**Table of elastic constant C33 and volume per atom for crystals of space group P3m1**

The following table gives the elastic constant C33 and volume per atom of 12 crystals of space group P3m1. The values are results of MACE-MPA-0 calculations carried out in MACE.

```
crystal      C33 (GPa)  volume per atom (Å³)
TaSiN2             227                 11.21
Al2In4PN5          204                 15.72
Zn5BeTeS5          127                 20.61
La2YScO6           136                 14.48
Ti2CrCN2           445                  9.10
Zr3Ta3Al2C4        310                 14.42
HgSiSbN            138                 21.92
Si3Ge2Sn2C3        199                 17.14
EuSnN2              65                 17.94
AlGa2BN4           458                  9.97
Ge3Sn2C            122                 22.68
Si3C               247                 14.58
```

AlGa2BN4 shows the highest elastic constant C33 in the table (458 GPa), EuSnN2 the lowest (65 GPa). On the whole, the volume per atom is smaller where the elastic constant C33 is higher. The tendency fails for Al2In4PN5 relative to La2YScO6: the elastic constant C33 is higher for Al2In4PN5 (204 GPa, as against 136 GPa), whereas the volume per atom is larger (15.72 Å³, as against 14.48 Å³). For the 3 crystals that contain aluminium, the mean elastic constant C33 comes to 324 GPa. The remaining crystals average 190 GPa.